### Densities of states near the Fermi level of crystals that contain gallium

I ran r2SCAN+D3(BJ) calculations in GPAW 26.7.0 for 9 crystals that contain gallium and collected their densities of states near the Fermi level in the table below. The crystal structures were relaxed beforehand with r2SCAN. The column with the mean atomic mass comes from the formula alone.

```
crystal           structure  mean atomic mass (u)  DOS within 0.2 eV of the Fermi level (states/eV per atom)
GaIn2BiP2              P3m1                  95.0                                                      0.023
CsGaCl3    cubic perovskite                  61.8                                                      0.166
GaAlAs2               P-3m1                  61.6                                                      0.321
GaIn                   Aem2                  92.3                                                      0.208
Ga3Sb2As               P3m1                  87.9                                                      0.020
GaInSbP                P4mm                  84.3                                                      0.326
Ga3AsN2                P3m1                  52.0                                                      0.081
GaInSbAs               P4mm                  95.3                                                      0.336
Ga3AsP2               P-3m1                  57.7                                                      0.413
```

Ga3AsP2 has the highest density of states near the Fermi level in the table, at 0.413 states/eV per atom, and Ga3Sb2As the lowest density of states near the Fermi level, at 0.020 states/eV per atom. Within this table, the mean atomic mass does not follow the density of states near the Fermi level in either direction. The density of states near the Fermi level of GaAlAs2, 0.321 states/eV per atom, is close to that of GaInSbP, 0.326 states/eV per atom. Their mean atomic masses are not close: 61.6 u for GaAlAs2 and 84.3 u for GaInSbP.